Calculated elastic constant C11 and longitudinal speed of sound for crystals of four elements

Here are 16 crystals of four elements. The elastic constant C11 and longitudinal speed of sound in each row come from rigid-ion Morse calculations run in LAMMPS 22 Jul 2025.

```
crystal              C11 (GPa)  longitudinal speed of sound (km/s)
Zn4SiSnO8 (I-4)         139.35                                 5.7
Ba3TiSn2O9 (P4/mmm)     253.53                                 6.4
Mg3ZnSn2O8 (R-3m)       249.64                                 6.5
Mg4Zn3NiO8 (P3m1)       189.58                                 6.5
Ba3Ti2SnO9 (P4/mmm)     240.07                                 6.6
ZrTiMn2O6 (R3)          280.01                                 6.9
Sr2ZrSnO6 (Fm-3m)       330.83                                 7.1
BaSrTi2O6 (P4/mmm)      238.53                                 7.2
Sr3Ti2SnO9 (P4/mmm)     265.44                                 7.3
MgZnGe2O6 (R3)          383.36                                 7.4
Sr3ZrTi2O9 (P-3m1)      297.73                                 7.6
ZrMn2GeO6 (R3)          331.33                                 7.7
SrCaGe2O6 (P4/mmm)      306.77                                 8.0
ScZnAlO4 (R3m)          295.14                                 8.1
MgZnSi2O6 (R3)          369.31                                 8.2
Mg2Sc3AlO8 (R-3m)       272.82                                 8.7
```

The longitudinal speed of sound ranges from 5.7 km/s for Zn4SiSnO8 up to 8.7 km/s for Mg2Sc3AlO8. Crystals with a higher longitudinal speed of sound mostly have a higher elastic constant C11 too. MgZnGe2O6 and Mg2Sc3AlO8 are one counterexample. The longitudinal speed of sound of Mg2Sc3AlO8 (8.7 km/s) is higher than that of MgZnGe2O6 (7.4 km/s), but the elastic constant C11 of Mg2Sc3AlO8 (272.82 GPa) is lower than that of MgZnGe2O6 (383.36 GPa). A further exception is BaSrTi2O6 compared with Ba3TiSn2O9. By longitudinal speed of sound, BaSrTi2O6 comes out ahead with 7.2 km/s against 6.4 km/s. Its elastic constant C11 is nonetheless lower, 238.53 GPa against 253.53 GPa.